Volume per atom, maximum zone-centre phonon frequency without LO shift and formation energy for a set of crystals of space group P6_3mc

The table below lists the volume per atom, maximum zone-centre phonon frequency without LO shift and formation energy of 14 crystals of space group P6_3mc, all calculated with PET-MAD-S 1.6 in UPET.

| crystal | volume per atom (Å³) | max. phonon at Γ, no LO shift (cm⁻¹) | formation energy (eV/atom) |
|---|---|---|---|
| ZnTlGe | 25.39 | 224.81 | 0.176 |
| K6MgTe4 | 40.15 | 244.12 | -1.291 |
| Ge3Pb | 27.61 | 254.45 | 0.184 |
| HgS | 26.14 | 279.13 | -0.228 |
| MgHgSe2 | 28.04 | 311.00 | -0.851 |
| MgZnSe2 | 24.53 | 334.70 | -1.151 |
| MgBeSe2 | 21.60 | 565.83 | -1.105 |
| Zr2Mo2SiC3 | 12.94 | 594.42 | -0.529 |
| WMo3N4 | 10.05 | 615.67 | -0.486 |
| Ti2VSiC2 | 11.47 | 642.92 | -0.858 |
| TaVC2 | 12.13 | 701.66 | -0.229 |
| VSiC2 | 10.94 | 797.65 | -0.063 |
| Al5AsC3 | 13.60 | 879.03 | -0.177 |
| CuCSN | 16.95 | 2004.60 | 0.086 |

Crystals with a higher maximum zone-centre phonon frequency without LO shift tend to have a smaller volume per atom. Contrary to this tendency, CuCSN has a higher maximum zone-centre phonon frequency without LO shift than WMo3N4 (2004.60 cm⁻¹ against 615.67 cm⁻¹), while its volume per atom is larger (16.95 Å³ against 10.05 Å³). Compare also MgHgSe2 with ZnTlGe. Although MgHgSe2 has the higher maximum zone-centre phonon frequency without LO shift, 311.00 cm⁻¹ as opposed to 224.81 cm⁻¹, the volume per atom of MgHgSe2 is larger: 28.04 Å³ against 25.39 Å³ for ZnTlGe. Of all the crystals here, K6MgTe4 has the largest volume per atom (40.15 Å³), while WMo3N4 has the smallest (10.05 Å³). The 6 crystals that contain carbon have a mean volume per atom of 13.00 Å³, while the others average 25.44 Å³.

Keep in mind that these calculations say nothing about whether every crystal here can be made, and some are known only on paper.